### Table: mean nearest-neighbour distance and surface energy for films that contain manganese

For 17 films that contain manganese we calculated the mean nearest-neighbour distance and surface energy with SevenNet-0 in SevenNet, and the results are in the table below.

| crystal | crystal structure | film | mean nearest-neighbour distance (Å) | surface energy (J/m²) |
|---|---|---|---|---|
| MnGa(101) | P4/mmm | 10.9 Å | 2.613 | 1.246 |
| MnPd(110) | CsCl type | 13.0 Å | 2.670 | 1.079 |
| MnNiGe(11-20) | P6_3/mmc | 6.1 Å | 2.452 | 1.313 |
| MnCo2Ni(110) | Pmm2 | 6.1 Å | 2.434 | 1.450 |
| Na2MnCl4(010) | Pbam | 12.0 Å | 2.586 | 0.243 |
| Mn2BiSb(11-20) | P-6m2 | 4.2 Å | 2.681 | 0.541 |
| V3Mn(010) | Cmmm | 8.5 Å | 2.362 | 2.893 |
| VMnAlB2(010) | Amm2 | 7.3 Å | 2.019 | 2.608 |
| MnRh(110) | CsCl type | 10.6 Å | 2.586 | 1.529 |
| MnFeNiPd(110) | P4mm | 5.7 Å | 2.512 | 1.270 |
| MnFe2Ni9(0001) | P-3m1 | 12.1 Å | 2.479 | 1.694 |
| MnSi(001) | P2_13 | 4.5 Å | 2.259 | 1.689 |
| VMnAs(100) | P4/nmm | 8.9 Å | 2.480 | 1.411 |
| MnNi(110) | CsCl type | 16.3 Å | 2.494 | 1.448 |
| Mn2AlW(110) | Heusler | 6.2 Å | 2.530 | 2.568 |
| MnPt(101) | P4/mmm | 8.9 Å | 2.648 | 1.244 |
| MnBi(10-10) | NiAs type | 7.5 Å | 2.813 | 0.614 |

- There is a rough trend that the surface energy is lower where the mean nearest-neighbour distance is larger.
- Mn2AlW(110) and MnNiGe(11-20) do not follow this. The mean nearest-neighbour distance of Mn2AlW(110) is larger (2.530 Å versus 2.452 Å), but its surface energy of 2.568 J/m² is higher than the 1.313 J/m² of MnNiGe(11-20).
- MnBi(10-10) comes out with the largest mean nearest-neighbour distance, at 2.813 Å, while VMnAlB2(010) has the smallest mean nearest-neighbour distance, at 2.019 Å.
- MnFeNiPd(110) and Mn2AlW(110) have nearly the same mean nearest-neighbour distance (2.512 Å and 2.530 Å), but clearly different surface energies (1.270 J/m² and 2.568 J/m²).